## Computed formation energy, mean nearest-neighbour distance and density for crystals that contain palladium

This table gathers formation energy, mean nearest-neighbour distance and density for 20 crystals that contain palladium. All of them came from PBE+D3(BJ) calculations run in VASP 6.6.1.

| crystal | formation energy (eV/atom) | mean nearest-neighbour distance (Å) | density (g/cm³) |
|---|---|---|---|
| PdBi2 (I4/mmm) | -0.2398 | 2.97 | 12.07 |
| In4Pd3Sn (P4mm) | -0.3328 | 2.85 | 9.39 |
| PdPtTe2S2 (Pm) | -0.3624 | 2.53 | 8.59 |
| HfPdTe2Se2 (Pm) | -0.6228 | 2.63 | 8.07 |
| Pd3TeSe5 (P3m1) | -0.3051 | 2.56 | 7.77 |
| Ta2PdSe4S2 (Cm) | -0.7670 | 2.47 | 7.67 |
| AlIn2Pd3I2 (I-4m2) | -0.4644 | 2.82 | 7.62 |
| Ta2PdTe2S4 (Cm) | -0.7299 | 2.49 | 7.51 |
| Ta2PdSe3S3 (Cm) | -0.8127 | 2.45 | 7.38 |
| Ta2PdTeSeS4 (Cm) | -0.7938 | 2.46 | 7.30 |
| PdPtS4 (P2/m) | -0.3827 | 2.39 | 7.07 |
| Ta2PdS6 (C2/m) | -0.9506 | 2.40 | 6.53 |
| PdP2 (I4/mmm) | 0.1422 | 2.48 | 6.43 |
| Ti2AlPd3Cl2 (I-4m2) | -0.6917 | 2.48 | 5.82 |
| Nb2PdSe3S3 (Cm) | -0.8107 | 2.46 | 5.82 |
| ZrPdWS6 (Cm) | -0.8655 | 2.40 | 5.73 |
| PdS2 (Pa-3) | -0.3553 | 2.19 | 5.59 |
| Nb2PdS6 (C2/m) | -0.9338 | 2.40 | 4.85 |
| TiPdMoS6 (Cm) | -0.8037 | 2.38 | 4.67 |
| Pd3P2S8 (P-3m1) | -0.3701 | 2.11 | 3.65 |

Broadly, the crystals with the larger mean nearest-neighbour distances were also those with the higher densities. One exception was Ti2AlPd3Cl2 compared with Ta2PdSe3S3. Its mean nearest-neighbour distance was larger, at 2.48 Å versus 2.45 Å, but its density, at 5.82 g/cm³, was lower than the 7.38 g/cm³ of Ta2PdSe3S3. No crystal in the table exceeded the density of PdBi2, which came to 12.07 g/cm³, and none fell below the 3.65 g/cm³ of Pd3P2S8.